Calculated density of states near the Fermi level, Fermi velocity, density and lattice parameter a for crystals with the fcc structure

For 14 crystals with the fcc structure, we calculated the density of states near the Fermi level, Fermi velocity, density and lattice parameter a with LAK, using VASP. The results are collected in the following table.

| crystal | DOS within 0.2 eV of the Fermi level (states/eV per atom) | mean Fermi velocity (×10⁵ m/s) | density (g/cm³) | a (Å) |
|---|---|---|---|---|
| Sc | 1.83 | 3.08 | 2.9 | 4.709 |
| Au | 0.28 | 14.40 | 17.0 | 4.255 |
| Ga | 0.37 | 16.83 | 6.3 | 4.199 |
| Ti | 1.50 | 3.31 | 4.4 | 4.176 |
| W | 1.19 | 4.44 | 18.2 | 4.066 |
| Mo | 1.27 | 4.96 | 9.6 | 4.050 |
| Pt | 1.85 | 4.07 | 20.2 | 4.003 |
| Al | 0.34 | 15.64 | 2.8 | 3.985 |
| Re | 0.74 | 7.78 | 20.6 | 3.917 |
| Rh | 1.37 | 5.86 | 11.8 | 3.871 |
| Ru | 1.11 | 6.71 | 11.9 | 3.838 |
| Cu | 0.29 | 11.45 | 8.7 | 3.651 |
| Co | 0.63 | 5.37 | 8.5 | 3.590 |
| Ni | 1.17 | 3.63 | 8.7 | 3.547 |

Pt has the highest density of states near the Fermi level of all entries (1.85 states/eV per atom), while Au has the lowest (0.28 states/eV per atom). The Fermi velocity and the density of states near the Fermi level tend to move in opposite directions: where the Fermi velocity is higher, the density of states near the Fermi level is usually lower. This does not hold for Rh and Ni. The Fermi velocity of Rh is higher (5.86 ×10⁵ m/s against 3.63 ×10⁵ m/s), but its density of states near the Fermi level of 1.37 states/eV per atom is higher than the 1.17 states/eV per atom of Ni.